Mean nearest-neighbour distance and density across crystals that contain nickel

Calculations with PBE in VASP 6.6.1 gave the mean nearest-neighbour distance and density listed here. The table holds 11 crystals that contain nickel. Unlike the other columns, the mean atomic mass is not computed. The formula gives it.

| crystal | structure | mean atomic mass (u) | mean nearest-neighbour distance (Å) | density (g/cm³) |
|---|---|---|---|---|
| Al2Ni | CdI2 type | 37.55 | 2.480 | 4.5 |
| CoNi2PtSi8 | Cm | 49.67 | 2.340 | 5.9 |
| CeNiSi2 | Cmcm | 63.75 | 2.501 | 6.2 |
| Co2Ni3O5 | R-3m | 37.39 | 2.096 | 6.7 |
| NiGe | Pnma | 65.66 | 2.355 | 7.9 |
| CoNiGe2 | Pmm2 | 65.72 | 2.403 | 8.3 |
| ZnNiCu2 | P4/mmm | 62.79 | 2.549 | 8.6 |
| NiAuSn2 | R3 | 123.27 | 2.651 | 10.0 |
| FeNi9PdPt | P4mm | 73.80 | 2.521 | 10.4 |
| Ni2Ru3 | P4/mmm | 84.12 | 2.600 | 11.0 |
| Ta4CoNi | I422 | 140.24 | 2.572 | 14.9 |

NiAuSn2 has the largest mean nearest-neighbour distance, at 2.651 Å. Co2Ni3O5 has the smallest, at 2.096 Å. Crystals with a larger mean nearest-neighbour distance mostly have a higher mean atomic mass as well. ZnNiCu2 and CoNiGe2 are one exception. The mean nearest-neighbour distance of ZnNiCu2 is larger (2.549 Å against 2.403 Å). But its mean atomic mass is lower (62.79 u against 65.72 u).